**Survey of minimum optical phonon frequency and mean nearest-neighbour distance across crystals of 5 elements**

The table below gives the minimum optical phonon frequency and mean nearest-neighbour distance of 16 crystals of 5 elements, calculated with rigid-ion Morse in LAMMPS 22 Jul 2025. The mean atomic mass listed here requires no calculation beyond averaging the atomic masses in the formula.

```json
[
  {"crystal": "BaSrZrSnO6", "structure": "Pmmm", "mean atomic mass (u)": 53.09, "min. optical phonon at Γ (cm⁻¹)": 64.1, "mean nearest-neighbour distance (Å)": 2.2259},
  {"crystal": "BaSr2MgSn2O8", "structure": "P-3m1", "mean atomic mass (u)": 50.16, "min. optical phonon at Γ (cm⁻¹)": -140.7, "mean nearest-neighbour distance (Å)": 2.0571},
  {"crystal": "BaSrTiSnO6", "structure": "Pmmm", "mean atomic mass (u)": 48.75, "min. optical phonon at Γ (cm⁻¹)": 102.3, "mean nearest-neighbour distance (Å)": 2.1544},
  {"crystal": "BaSrTiSnO6", "structure": "F-43m", "mean atomic mass (u)": 48.75, "min. optical phonon at Γ (cm⁻¹)": 117.7, "mean nearest-neighbour distance (Å)": 2.1570},
  {"crystal": "BaSrZrGeO6", "structure": "F-43m", "mean atomic mass (u)": 48.48, "min. optical phonon at Γ (cm⁻¹)": 120.3, "mean nearest-neighbour distance (Å)": 2.1210},
  {"crystal": "SrCaZrSnO6", "structure": "P4/mmm", "mean atomic mass (u)": 43.36, "min. optical phonon at Γ (cm⁻¹)": -68.3, "mean nearest-neighbour distance (Å)": 2.2024},
  {"crystal": "SrCaZrSnO6", "structure": "P4mm", "mean atomic mass (u)": 43.36, "min. optical phonon at Γ (cm⁻¹)": -65.6, "mean nearest-neighbour distance (Å)": 2.1954},
  {"crystal": "BaCaZrTiO6", "structure": "F-43m", "mean atomic mass (u)": 41.25, "min. optical phonon at Γ (cm⁻¹)": -112.4, "mean nearest-neighbour distance (Å)": 2.1507},
  {"crystal": "SrCaTiSnO6", "structure": "Pmmm", "mean atomic mass (u)": 39.03, "min. optical phonon at Γ (cm⁻¹)": -128.7, "mean nearest-neighbour distance (Å)": 2.1194},
  {"crystal": "SrCaTiSnO6", "structure": "P4mm", "mean atomic mass (u)": 39.03, "min. optical phonon at Γ (cm⁻¹)": 67.0, "mean nearest-neighbour distance (Å)": 2.1135},
  {"crystal": "BaSr2MgSi2O8", "structure": "P-3m1", "mean atomic mass (u)": 37.22, "min. optical phonon at Γ (cm⁻¹)": -25.7, "mean nearest-neighbour distance (Å)": 1.8409},
  {"crystal": "MgZnSiSnO6", "structure": "R3", "mean atomic mass (u)": 33.25, "min. optical phonon at Γ (cm⁻¹)": 147.7, "mean nearest-neighbour distance (Å)": 1.8962},
  {"crystal": "Mg4SiGeSn2O12", "structure": "R3", "mean atomic mass (u)": 31.37, "min. optical phonon at Γ (cm⁻¹)": 132.5, "mean nearest-neighbour distance (Å)": 1.9194},
  {"crystal": "Ca6Ti2ZnCoO12", "structure": "R32", "mean atomic mass (u)": 29.66, "min. optical phonon at Γ (cm⁻¹)": 105.4, "mean nearest-neighbour distance (Å)": 2.0641},
  {"crystal": "Li2Sc2SiGe3O12", "structure": "P1", "mean atomic mass (u)": 27.09, "min. optical phonon at Γ (cm⁻¹)": 95.9, "mean nearest-neighbour distance (Å)": 1.7460},
  {"crystal": "Li4Zr2SiGeO10", "structure": "P-4m2", "mean atomic mass (u)": 26.16, "min. optical phonon at Γ (cm⁻¹)": -96.8, "mean nearest-neighbour distance (Å)": 1.8556}
]
```

In terms of minimum optical phonon frequency, MgZnSiSnO6 (147.7 cm⁻¹) and BaSr2MgSn2O8 (−140.7 cm⁻¹) mark the two ends of the range. There is no evident trend linking the mean atomic mass to the minimum optical phonon frequency across these entries.

The phonon frequencies are tabulated with imaginary modes given a negative sign. A structure with one or more of these is not stable in this form.